The table lists the net spin moment per atom, volume per atom and formation energy of 8 crystals that contain cobalt, calculated with PBE in VASP. The mean atomic mass depends only on the formula and is therefore not a calculated result.

| crystal | structure | mean atomic mass (u) | net moment per atom (μB) | volume per atom (Å³) | formation energy (eV/atom) |
|---|---|---|---|---|---|
| FeCo2C | Pnma | 46.4 | 1.0 | 9.3 | 0.090 |
| LuCoNiO4 | R3m | 50.9 | 0.5 | 11.6 | -1.785 |
| HfCo4P2 | P4_2/mnm | 68.0 | 0.2 | 11.9 | -0.733 |
| LaFe9Co2Re | Imm2 | 72.7 | 1.6 | 13.3 | 0.043 |
| Mn3Co4Ge6 | Cmm2 | 64.3 | 0.0 | 13.4 | -0.142 |
| Ta4CoPt6Ge2 | Pbam | 161.4 | 0.2 | 15.9 | -0.448 |
| Sc7Hf4Co4 | Fm-3m | 84.3 | 0.1 | 19.0 | -0.125 |
| CoAgSnSb | Pmn2_1 | 101.8 | 0.2 | 19.7 | 0.121 |

The volume per atom ranges from 9.3 Å³ for FeCo2C to 19.7 Å³ for CoAgSnSb. A higher mean atomic mass usually goes together with a larger volume per atom in this table. HfCo4P2 has a higher mean atomic mass than Mn3Co4Ge6 (68.0 u against 64.3 u), but its volume per atom is smaller (11.9 Å³ against 13.4 Å³).